## Elemental crystals: mean nearest-neighbour distance, density of states near the Fermi level, density and Fermi velocity

Calculations with WC in Quantum ESPRESSO gave the mean nearest-neighbour distance, density of states near the Fermi level, density and Fermi velocity of the 14 elemental crystals in this table.

\begin{tabular}{lrrrrr}
\hline
crystal & structure & mean nearest-neighbour distance (Å) & DOS within 0.2 eV of the Fermi level (states/eV per atom) & density (g/cm³) & mean Fermi velocity (×10⁵ m/s) \\
\hline
Ni & bcc & 2.39 & 1.714 & 9.29 & 2.601 \\
V & bcc & 2.56 & 1.710 & 6.52 & 4.090 \\
Co & bcc & 2.40 & 1.470 & 9.19 & 3.243 \\
Ta & bcc & 2.85 & 1.317 & 16.91 & 6.101 \\
Zr & hcp & 3.15 & 1.028 & 6.72 & 3.338 \\
K & bcc & 4.48 & 0.722 & 0.94 & 8.480 \\
Re & P6\_3/mmc & 2.73 & 0.711 & 21.11 & 5.398 \\
Sn & bcc & 3.24 & 0.573 & 7.54 & 14.926 \\
Sn & hcp & 3.29 & 0.515 & 7.51 & 12.335 \\
Sb & Pm-3m & 3.07 & 0.503 & 6.97 & 15.792 \\
Na & bcc & 3.63 & 0.462 & 1.03 & 10.657 \\
Al & fcc & 2.84 & 0.387 & 2.76 & 14.914 \\
Cd & hcp & 2.94 & 0.221 & 8.84 & 14.153 \\
Zn & hcp & 2.58 & 0.184 & 7.51 & 14.943 \\
\hline
\end{tabular}

At 15.792 ×10⁵ m/s, the Fermi velocity of Sb is the highest. At 2.601 ×10⁵ m/s, that of Ni is the lowest. As a tendency, the density of states near the Fermi level is lower where the Fermi velocity is higher. The tendency does not hold for Sn (bcc) against Na. With a Fermi velocity of 14.926 ×10⁵ m/s against 10.657 ×10⁵ m/s, Sn (bcc) still has a density of states near the Fermi level of 0.573 states/eV per atom, which is higher than the 0.462 states/eV per atom of Na.